## Calculated electron affinity, ionisation energy and minimum direct gap across films that contain gallium

Using PBEsol in VASP 6.6.1, we calculated the electron affinity, ionisation energy and minimum direct gap of 8 films that contain gallium, and the results are listed below. The structures used here had been relaxed beforehand with a different method, PBE.

```json
[
  {"crystal": "GaIn2As2P(11-20)", "crystal structure": "P3m1", "film": "6.3 Å", "electron affinity (eV)": 4.6, "ionisation energy (eV)": 5.110, "minimum direct gap (eV)": 0.82},
  {"crystal": "Ga2SiTe(11-20)", "crystal structure": "P3m1", "film": "8.3 Å", "electron affinity (eV)": 4.1, "ionisation energy (eV)": 4.923, "minimum direct gap (eV)": 0.91},
  {"crystal": "Na2LiGaAs2(110)", "crystal structure": "Cmce", "film": "13.9 Å", "electron affinity (eV)": 3.5, "ionisation energy (eV)": 4.156, "minimum direct gap (eV)": 0.73},
  {"crystal": "GaN(10-10)", "crystal structure": "wurtzite", "film": "13.9 Å", "electron affinity (eV)": 4.3, "ionisation energy (eV)": 5.758, "minimum direct gap (eV)": 1.47},
  {"crystal": "GaInAs2(11-20)", "crystal structure": "R3m", "film": "8.4 Å", "electron affinity (eV)": 4.1, "ionisation energy (eV)": 4.981, "minimum direct gap (eV)": 0.90},
  {"crystal": "Al3Ga2As5(11-20)", "crystal structure": "R3m", "film": "8.1 Å", "electron affinity (eV)": 4.2, "ionisation energy (eV)": 5.228, "minimum direct gap (eV)": 1.46},
  {"crystal": "AlGaSbAs(11-20)", "crystal structure": "P3m1", "film": "6.3 Å", "electron affinity (eV)": 4.7, "ionisation energy (eV)": 5.096, "minimum direct gap (eV)": 0.86},
  {"crystal": "GaAs(10-10)", "crystal structure": "wurtzite", "film": "14.1 Å", "electron affinity (eV)": 4.3, "ionisation energy (eV)": 4.910, "minimum direct gap (eV)": 0.62}
]
```

The largest minimum direct gap in the table belongs to GaN(10-10) (1.47 eV). The smallest minimum direct gap belongs to GaAs(10-10) (0.62 eV). Crystals with a larger minimum direct gap tend to have a higher ionisation energy as well, though there are exceptions. Exceptions exist. Take Ga2SiTe(11-20): its minimum direct gap, 0.91 eV, is larger than that of GaIn2As2P(11-20), 0.82 eV. Yet its ionisation energy, 4.923 eV, is lower than that of GaIn2As2P(11-20), 5.110 eV.